# Maximum gap near the Fermi level and distance to the site's neighbours of point defects in crystals that contain arsenic

For each of 9 point defects in crystals that contain arsenic, the table gives maximum gap near the Fermi level and distance to the site's neighbours. These are LDA results obtained with the unnamed code.

| crystal | crystal structure | defect | max. gap near the Fermi level (eV) | mean distance to neighbours (Å) |
|---|---|---|---|---|
| PdAsP | Cc | 8.33% Ag | 0.264 | 2.446 |
| GaAlAs2 | P-4m2 | Si-doped, cell of 32 atoms | 0.869 | 2.384 |
| Al2AsP | P3m1 | C-doped, cell of 48 atoms | 1.099 | 2.012 |
| Ga2AsP | R3m | S-doped, cell of 32 atoms | 0.624 | 2.429 |
| InAs | zinc blende | Se-doped, cell of 32 atoms | 0.355 | 2.645 |
| AlGaInAs3 | Cm | Sn-doped, cell of 36 atoms | 0.382 | 2.621 |
| GaAs | wurtzite | Sn-doped, cell of 48 atoms | 0.373 | 2.607 |
| Al2Ga2As3P | R3m | Ge-doped, cell of 32 atoms | 0.573 | 2.435 |
| PdAs2 | C2/c | Au-doped, cell of 54 atoms | 0.274 | 2.478 |

The largest maximum gap near the Fermi level belongs to C-doped Al2AsP, at 1.099 eV. The smallest belongs to PdAsP with 8.33% Ag, at 0.264 eV. In most cases, the larger the maximum gap near the Fermi level, the smaller the distance to the site's neighbours. Compare Sn-doped AlGaInAs3 and PdAsP with 8.33% Ag: maximum gap near the Fermi level 0.382 eV against 0.264 eV, distance to the site's neighbours 2.621 Å against 2.446 Å. Here the larger maximum gap near the Fermi level comes with a distance to the site's neighbours that is larger. Mean maximum gap near the Fermi level: 0.731 eV for the 4 crystals that contain aluminium, 0.378 eV for the rest.